On the change in volume per atom and distance to the site's neighbours of aluminium-doped crystals

This section records the change in volume per atom and distance to the site's neighbours calculated for 13 aluminium-doped crystals. All values came from PBEsol calculations carried out in GPAW 26.7.0.

| crystal | crystal structure | defect | change in volume (%) | mean distance to neighbours (Å) |
|---|---|---|---|---|
| Si3GeO8 | C2 | Al-doped, cell of 24 atoms | 3.81 | 1.75 |
| CaMgFeH6 | F-43m | Al-doped, cell of 36 atoms | 3.17 | 1.73 |
| Si2Ge | P3m1 | Al-doped, cell of 24 atoms | 1.14 | 2.43 |
| Zr2Si | I4/mcm | Al-doped, cell of 24 atoms | 0.96 | 2.80 |
| Si5Ge3 | Pm | Al-doped, cell of 32 atoms | 0.85 | 2.45 |
| SiGe | P6_3mc | Al-doped, cell of 32 atoms | 0.79 | 2.43 |
| SiC | zinc blende | Al-doped, cell of 54 atoms | 0.61 | 1.98 |
| FeSi | P2_13 | Al-doped, cell of 32 atoms | 0.60 | 2.56 |
| ZnCdAsI | R3m | Al-doped, cell of 28 atoms | 0.56 | 2.38 |
| GaAs | wurtzite | Al-doped, cell of 36 atoms | 0.02 | 2.46 |
| ZrHfGe2O8 | I-4m2 | Al-doped, cell of 36 atoms | -0.10 | 1.76 |
| SiSnC2 | R3m | Al-doped, cell of 28 atoms | -1.97 | 1.97 |
| Cr2CdS4 | spinel | Al-doped, cell of 28 atoms | -2.26 | 2.31 |

Within this table, the change in volume per atom showed no consistent dependence on the distance to the site's neighbours. No crystal in the table exceeded Al-doped Si3GeO8 in change in volume per atom (3.81 %), and none fell below Al-doped Cr2CdS4 (-2.26 %). The change in volume per atom of Al-doped CaMgFeH6 was 3.17 % and that of Al-doped ZrHfGe2O8 was -0.10 %, a clear difference, while their distance to the site's neighbours was nearly equal at 1.73 Å and 1.76 Å.